Computed mean nearest-neighbour distance, density of states near the Fermi level and density in crystals that contain silicon

Here we consider 9 crystals that contain silicon and report their mean nearest-neighbour distance, density of states near the Fermi level and density, which were calculated at the RPBE level with VASP. Unlike the other columns, the mean atomic mass is fixed by the formula and needs no calculation.

```
crystal,mean nearest-neighbour distance (Å),DOS within 0.2 eV of the Fermi level (states/eV per atom),density (g/cm³),mean atomic mass (u)
RuSi2 (fluorite),2.4693,0.78,5.63,52.41
TaSi (rock salt),2.5888,0.60,10.00,104.52
Ir2RuSi6 (I4/mmm),2.4765,0.45,7.70,72.67
PdIrRuSi6 (P3m1),2.4566,0.38,6.60,63.14
PtSi (CsCl type),2.6772,0.36,12.54,111.58
TiWSi4 (F222),2.5252,0.33,6.78,57.34
Ni2SiGe (Pmn2_1),2.3401,0.32,6.82,54.53
NiPdRuSi6 (P3m1),2.4120,0.28,5.29,48.30
Pt2SiGe (Pmn2_1),2.4912,0.26,12.43,122.72
```

The mean nearest-neighbour distance ranges from 2.3401 Å for Ni2SiGe to 2.6772 Å for PtSi. A higher mean atomic mass generally goes along with a larger mean nearest-neighbour distance in this set. Among the departures from this tendency is Ir2RuSi6. Its mean atomic mass of 72.67 u exceeds the 57.34 u of TiWSi4, whereas its mean nearest-neighbour distance (2.4765 Å) is smaller than the 2.5252 Å found for TiWSi4.